# Isotopically pure lattice thermal conductivity at 300 K, shear modulus, effective electron mass and bulk modulus of crystals of three elements from calculation

For 7 crystals of three elements, we calculated the isotopically pure lattice thermal conductivity at 300 K, shear modulus, effective electron mass and bulk modulus with PBEsol, using Quantum ESPRESSO. The results are given below.

```json
[
  {"crystal": "YOF", "structure": "R-3m", "lattice thermal conductivity at 300 K, single isotopes (W/(m K))": 6.7, "shear modulus (GPa)": 67.6, "electron mass (mₑ)": 1.328, "bulk modulus (GPa)": 144.20},
  {"crystal": "NaRhO2", "structure": "R-3m", "lattice thermal conductivity at 300 K, single isotopes (W/(m K))": 36.7, "shear modulus (GPa)": 69.7, "electron mass (mₑ)": 0.839, "bulk modulus (GPa)": 129.32},
  {"crystal": "ZnCN2", "structure": "R-3m", "lattice thermal conductivity at 300 K, single isotopes (W/(m K))": 5.3, "shear modulus (GPa)": 32.4, "electron mass (mₑ)": 0.693, "bulk modulus (GPa)": 123.85},
  {"crystal": "NaNbS2", "structure": "P6_3/mmc", "lattice thermal conductivity at 300 K, single isotopes (W/(m K))": 14.0, "shear modulus (GPa)": 52.7, "electron mass (mₑ)": 0.538, "bulk modulus (GPa)": 82.97},
  {"crystal": "GaCuO2", "structure": "P6_3/mmc", "lattice thermal conductivity at 300 K, single isotopes (W/(m K))": 27.0, "shear modulus (GPa)": 62.3, "electron mass (mₑ)": 0.476, "bulk modulus (GPa)": 170.43},
  {"crystal": "Al2GaN3", "structure": "P3m1", "lattice thermal conductivity at 300 K, single isotopes (W/(m K))": 139.0, "shear modulus (GPa)": 113.6, "electron mass (mₑ)": 0.280, "bulk modulus (GPa)": 200.39},
  {"crystal": "ZnGeN2", "structure": "I-42d", "lattice thermal conductivity at 300 K, single isotopes (W/(m K))": 67.9, "shear modulus (GPa)": 97.7, "electron mass (mₑ)": 0.172, "bulk modulus (GPa)": 182.57}
]
```

The effective electron mass spans from 0.172 mₑ for ZnGeN2 to 1.328 mₑ for YOF. The isotopically pure lattice thermal conductivity at 300 K mostly decreases as the effective electron mass increases.

Compared with NaNbS2, NaRhO2 has a larger effective electron mass (0.839 mₑ against 0.538 mₑ) but a higher isotopically pure lattice thermal conductivity at 300 K (36.7 W/(m K) against 14.0 W/(m K)), contrary to the trend. Separating the 3 crystals that contain oxygen from the rest gives a mean effective electron mass of 0.881 mₑ for this group and 0.421 mₑ for the remainder.